This entry collects maximum zone-centre phonon frequency without LO shift and shear modulus of 12 crystals that contain phosphorus, each obtained with PET-OMAD-S in UPET 0.3.1.

```
crystal      structure  max. phonon at Γ, no LO shift (cm⁻¹)  shear modulus (GPa)
TaAl2PO8            P2                                883.98                  112
Nb6As5P             C2                                349.25                   78
GaB2P3            P3m1                                745.73                   62
NaLiAsPN4          I-4                                931.96                   62
Al2GaInP4          R3m                                449.59                   38
Al2GaAs2P           Cm                                410.02                   38
Al3Sb2P          I-4m2                                378.08                   31
Al3Sb2P           Imm2                                406.29                   31
In4AsP3             Cm                                327.64                   30
Ga5In2Sb5P2         Cm                                321.91                   26
Ag6AsPTe8           Pm                                301.72                   10
CsSn2PCl6       P4/mmm                                191.64                    9
```

NaLiAsPN4 has the highest maximum zone-centre phonon frequency without LO shift in the table (931.96 cm⁻¹), and CsSn2PCl6 has the lowest maximum zone-centre phonon frequency without LO shift (191.64 cm⁻¹). The shear modulus tends to follow the maximum zone-centre phonon frequency without LO shift: a higher maximum zone-centre phonon frequency without LO shift usually comes with a higher shear modulus. Compare Al2GaInP4 with Nb6As5P: the maximum zone-centre phonon frequency without LO shift is 449.59 cm⁻¹ against 349.25 cm⁻¹, while the shear modulus is 38 GPa against 78 GPa, so the shear modulus of Al2GaInP4 is lower despite its higher maximum zone-centre phonon frequency without LO shift.